Results for crystals that contain yttrium: density, volume per atom and band gap

We calculated density, volume per atom and band gap for 10 crystals that contain yttrium. The runs used PBEsol in VASP. Results are in the table. Mean atomic mass is included for reference. It is derived from the formula alone.

\begin{tabular}{lrrrrr}
\hline
crystal & structure & density (g/cm³) & mean atomic mass (u) & volume per atom (Å³) & band gap (eV) \\
\hline
Y2PdO4 & I4/mmm & 6.52 & 50 & 12.669 & 0.0 \\
Y2AuO4 & I4/mmm & 7.83 & 63 & 13.299 & 0.0 \\
YN & WC type & 5.94 & 51 & 14.375 & 0.0 \\
YScAl2N4 & P1 & 4.67 & 30 & 10.837 & 0.9 \\
YZn & R-3m & 5.31 & 77 & 24.112 & 0.0 \\
YNb & R-3m & 6.76 & 91 & 22.320 & 0.0 \\
YBiSeO2 & Cmcm & 7.72 & 82 & 17.598 & 1.4 \\
Y5Sb3 & P6\_3/mcm & 6.32 & 101 & 26.592 & 0.0 \\
YAg5 & P6/mmm & 8.87 & 105 & 19.591 & 0.0 \\
Y2Nb2SeSN4 & P3m1 & 5.91 & 53 & 14.912 & 0.0 \\
\hline
\end{tabular}

In most cases, a larger volume per atom goes with a higher mean atomic mass. An exception: YZn has a larger volume per atom than YAg5 (24.112 Å³, 19.591 Å³), but a lower mean atomic mass (77 u, 105 u). For crystals that contain nitrogen (3 of them), the average volume per atom is 13.375 Å³. For the others it is 19.454 Å³. PBEsol usually gives band gaps below the measured values.